### Computed Poisson's ratio, shear modulus, bulk modulus and density of crystals that contain platinum

Here are the Poisson's ratio, shear modulus, bulk modulus and density for 7 crystals that contain platinum. All values were calculated with PET-OMat-S+D3(BJ), using UPET 0.3.1.

| crystal | structure | Poisson's ratio | shear modulus (GPa) | bulk modulus (GPa) | density (g/cm³) |
|---|---|---|---|---|---|
| HfPtSe2S2 | Pm | 0.26 | 24 | 42.5 | 7.80 |
| Pt2Sn2SeS7 | Cm | 0.25 | 22 | 37.6 | 6.17 |
| PtSnSe2S2 | C2/m | 0.26 | 22 | 39.1 | 6.66 |
| TiPtGe | half-Heusler | 0.36 | 49 | 159.9 | 10.07 |
| TiPtSi | half-Heusler | 0.31 | 74 | 171.4 | 9.08 |
| HfPtS4 | P3m1 | 0.24 | 28 | 44.8 | 6.91 |
| HfPtS4 | P2/m | 0.26 | 26 | 43.9 | 6.99 |

TiPtGe has the highest density in the table, 10.07 g/cm³, and Pt2Sn2SeS7 the lowest, 6.17 g/cm³. Crystals with a higher density mostly have a higher bulk modulus as well. Compare HfPtSe2S2 and HfPtS4 (P3m1): the density is higher for HfPtSe2S2 (7.80 g/cm³, against 6.91 g/cm³), but the bulk modulus is lower (42.5 GPa, against 44.8 GPa). Taking the 3 crystals that contain selenium on their own, their density averages 6.88 g/cm³, against 8.26 g/cm³ for the rest.